Below, the minimum direct gap and formation energy are listed for 8 crystals of four elements. These values were obtained from calculations with PBEsol in GPAW 26.7.0.

| crystal | structure | minimum direct gap (eV) | formation energy (eV/atom) |
|---|---|---|---|
| MgGe2SnO7 | C2 | 2.62 | -1.91 |
| Sr2ZrPbO6 | I4/m | 2.48 | -2.59 |
| BaHgCl2F2 | R-3m | 2.38 | -1.92 |
| BaZrAl2O6 | P4/mmm | 2.10 | -2.94 |
| Ca2YInSe5 | Cmc2_1 | 1.33 | -1.53 |
| Zn3TeSeS | Imm2 | 1.07 | -0.60 |
| ZnBeHg2Te4 | Pmm2 | 0.46 | -0.24 |
| AlGaInSb3 | Pmm2 | 0.22 | -0.10 |

The minimum direct gap ranges from 0.22 eV for AlGaInSb3 to 2.62 eV for MgGe2SnO7. The minimum direct gap and the formation energy broadly run in opposite directions: the crystals with a larger minimum direct gap mostly have a lower formation energy.

An exception is seen with MgGe2SnO7 and BaZrAl2O6: MgGe2SnO7 has the larger minimum direct gap (2.62 eV against 2.10 eV), yet its formation energy (-1.91 eV/atom) is higher than that of BaZrAl2O6 (-2.94 eV/atom). A mean minimum direct gap of 2.40 eV is found for the 3 crystals that contain oxygen, compared with 1.09 eV for the rest.